### Crystals with the hcp structure, volume per atom and lattice parameter c

This entry collects 15 crystals with the hcp structure. For each one I list the volume per atom and lattice parameter c, calculated in UPET at the PET-OMat-S level.

| crystal | volume per atom (Å³) | c (Å) |
|---|---|---|
| La | 37.64 | 6.2078 |
| Gd | 32.69 | 5.7581 |
| Pb | 32.44 | 5.9018 |
| Tm | 30.44 | 5.5283 |
| Mg | 22.67 | 5.1629 |
| Cd | 22.67 | 5.4951 |
| Ag | 17.85 | 4.7811 |
| Ti | 17.33 | 4.6572 |
| W | 16.57 | 4.9752 |
| Zn | 15.06 | 4.7311 |
| Os | 14.36 | 4.3540 |
| Ru | 13.77 | 4.2887 |
| Cu | 11.81 | 4.1904 |
| Ni | 10.81 | 4.0729 |
| Be | 7.84 | 3.5555 |

Where the volume per atom is larger, the lattice parameter c is usually larger too. The rule is not strict. I note Gd as an exception. Against Pb, it has the larger volume per atom (32.69 Å³ against 32.44 Å³), while its lattice parameter c is smaller (5.7581 Å against 5.9018 Å). Of all rows, La shows the largest volume per atom, at 37.64 Å³. The smallest volume per atom belongs to Be, at 7.84 Å³.